### Computed values for point defects in crystals that contain yttrium: gap between filled and empty levels and defect formation energy

Calculations with PBE in ABINIT give the gap between filled and empty levels and defect formation energy for each of the 6 point defects in crystals that contain yttrium in the table.

| crystal | crystal structure | defect | gap between filled and empty levels (eV) | defect formation energy (eV) |
|---|---|---|---|---|
| YGa2BiO6 | R3 | Ga vacancy (site 1 of 2), cell of 29 atoms | 0.040 | 5.79 |
| YSc4GaN6 | P2/m | N vacancy (site 2 of 4), cell of 23 atoms | 0.000 | 3.69 |
| YGa2InO6 | R3 | Y-on-In antisite, cell of 40 atoms | 2.471 | -4.58 |
| YSc2AlN4 | P2 | Y vacancy (site 1 of 2), cell of 31 atoms | 0.000 | 8.06 |
| YSc2InN4 | I-4m2 | N vacancy (next to 1 In, 3 Sc and 2 Y), cell of 31 atoms | 0.000 | 2.75 |
| YAl2N3 | P-3m1 | N-on-Al antisite, cell of 24 atoms | 0.484 | 9.04 |

- In this table, the gap between filled and empty levels and the defect formation energy show no clear relation to each other.
- Of the crystals in the table, the N-on-Al antisite in YAl2N3 has the highest defect formation energy (9.04 eV) and the Y-on-In antisite in YGa2InO6 has the lowest defect formation energy (-4.58 eV).
- Among the crystals, 3 contain gallium. Their mean defect formation energy is 1.63 eV, while the other crystals have a mean of 6.62 eV.

All defects are taken as neutral. Their energies refer to atoms exchanged with the pure elements.